## Longitudinal speed of sound, formation energy and Drude plasma energy of crystals that contain molybdenum

r2SCAN calculations in the unnamed plane-wave code gave the longitudinal speed of sound, formation energy and Drude plasma energy listed here for 17 crystals that contain molybdenum. Whether every crystal here can be made is not shown by such calculations, and some exist only on paper.

| crystal | structure | longitudinal speed of sound (km/s) | formation energy (eV/atom) | Drude plasma energy (eV) |
|---|---|---|---|---|
| Ti2MoCN2 | I4/mmm | 9.3 | -1.2450 | 6.38 |
| NbMoN2 | Imm2 | 8.6 | -0.8964 | 4.84 |
| TaWMoP3 | P3m1 | 6.3 | -0.6988 | 4.52 |
| HfVMoC2 | R3m | 6.7 | -0.5512 | 3.91 |
| TaNbMoC2 | R3m | 6.8 | -0.5276 | 5.74 |
| TiMoC | I-4m2 | 7.1 | -0.4729 | 3.07 |
| TiNbRhMo | F-43m | 6.2 | -0.4449 | 4.02 |
| PtIrWMo | Pmm2 | 5.6 | -0.3187 | 5.51 |
| ZrMoSi2 | R-3m | 6.1 | -0.2505 | 3.73 |
| WMoC | Pmn2_1 | 6.5 | -0.1127 | 6.04 |
| NbWMo2 | Heusler | 5.9 | -0.1109 | 7.59 |
| TiMo3 | P2/m | 6.2 | -0.1055 | 6.52 |
| TaNbMo2 | P2/m | 5.3 | -0.0926 | 7.62 |
| TiNbMo2 | Cmmm | 5.8 | -0.0713 | 6.46 |
| TaWMo2 | Cmm2 | 5.4 | -0.0680 | 6.80 |
| NbMo | Cmme | 5.8 | -0.0640 | 7.46 |
| AgIrWMo | Pmm2 | 5.2 | 0.2177 | 4.81 |

- Ti2MoCN2 has the highest longitudinal speed of sound in the table, 9.3 km/s, and AgIrWMo the lowest, 5.2 km/s.
- In most pairs of crystals, the one with the higher longitudinal speed of sound has the lower formation energy.
- Compare TiMo3 and PtIrWMo: the longitudinal speed of sound is 6.2 km/s against 5.6 km/s, so higher for TiMo3, but the formation energy of TiMo3, -0.1055 eV/atom, is higher than the -0.3187 eV/atom of PtIrWMo.
- TaWMoP3 and TiMo3 almost match in longitudinal speed of sound (6.3 km/s against 6.2 km/s). Their formation energies, -0.6988 eV/atom and -0.1055 eV/atom, do not.
- Mean longitudinal speed of sound: 7.3 km/s for the 5 crystals that contain carbon, 6.0 km/s for the rest.